# Exercise: longitudinal speed of sound, linear thermal expansion coefficient at 300 K and Debye temperature for crystals of space group Fm-3m

The table lists the longitudinal speed of sound, linear thermal expansion coefficient at 300 K and Debye temperature of 8 crystals of space group Fm-3m. All values were calculated with PET-OMAD-S in UPET 0.3.1.

| crystal | longitudinal speed of sound (km/s) | linear thermal expansion at 300 K (×10⁻⁶/K) | elastic Debye temperature (K) |
|---|---|---|---|
| VCr3 | 6.581 | 8.1 | 459 |
| VMo3 | 6.054 | 5.2 | 401 |
| NbMo3 | 5.848 | 5.3 | 381 |
| TaMo3 | 5.362 | 5.2 | 349 |
| W3Mo | 5.040 | 5.2 | 342 |
| Nb3W | 4.438 | 7.3 | 229 |
| Li3Sb | 4.257 | 35.5 | 327 |
| TaNb3 | 4.087 | 8.1 | 180 |

Of all the crystals, VCr3 has the highest Debye temperature. It is 459 K. At the other end stands TaNb3, with 180 K. The Debye temperature and the longitudinal speed of sound mostly rise together. A crystal with a higher Debye temperature usually has a higher longitudinal speed of sound. Li3Sb has a higher Debye temperature than Nb3W (327 K against 229 K). Yet its longitudinal speed of sound is lower: 4.257 km/s against 4.438 km/s.